Density, estimated Vickers hardness and entropy at 298 K across crystals that contain antimony

The table lists density, estimated Vickers hardness and entropy at 298 K for 8 crystals that contain antimony, calculated with PET-OMAD-S in UPET.

| crystal | structure | density (g/cm³) | estimated Vickers hardness (GPa) | entropy at 298 K (J/(K·mol of atoms)) |
|---|---|---|---|---|
| Al3InSb4 | P-4m2 | 4.663 | 4.0 | 35.8 |
| GaInSb2 | P-4m2 | 5.639 | 3.4 | 42.1 |
| Al2GaSb3 | P3m1 | 4.677 | 4.2 | 35.2 |
| Al2SbP | R3m | 3.506 | 4.6 | 27.5 |
| Al2GaSb2P | P3m1 | 4.279 | 4.5 | 31.8 |
| Ga3Sb2P | Imm2 | 5.287 | 4.9 | 35.1 |
| B4SbP3 | P-43m | 4.143 | 16.4 | 13.3 |
| GaIn3Sb4 | P-43m | 5.670 | 3.2 | 43.1 |

Where the density is higher, the entropy at 298 K is mostly higher as well. One exception is Ga3Sb2P compared with Al3InSb4: its density is higher (5.287 g/cm³ against 4.663 g/cm³), but its entropy at 298 K is lower (35.1 J/(K·mol of atoms) against 35.8 J/(K·mol of atoms)).

The density ranges from 3.506 g/cm³ for Al2SbP to 5.670 g/cm³ for GaIn3Sb4. The mean density is 5.110 g/cm³ for the 5 crystals that contain gallium and 4.104 g/cm³ for the remainder.